Listed below are 6 crystals of space group C2/c that contain germanium with their band gap and volume per atom. All values were calculated with PBEsol in Quantum ESPRESSO.

```
crystal   band gap (eV)  volume per atom (Å³)
Al2Ge2O7          3.536                11.573
HfSiGe            0.000                16.483
ZnGeO3            1.833                11.156
Ga2Ge2O7          2.768                12.072
TiSiGe            0.000                14.622
GeO2              3.574                15.613
```

Although their band gaps are nearly the same, 3.536 eV for Al2Ge2O7 and 3.574 eV for GeO2, the two differ clearly in volume per atom: 11.573 Å³ for Al2Ge2O7, 15.613 Å³ for GeO2. When the crystals are compared by band gap and by volume per atom, no clear connection between the two is found. The band gaps given here were obtained with PBEsol, which usually gives smaller values than measurement.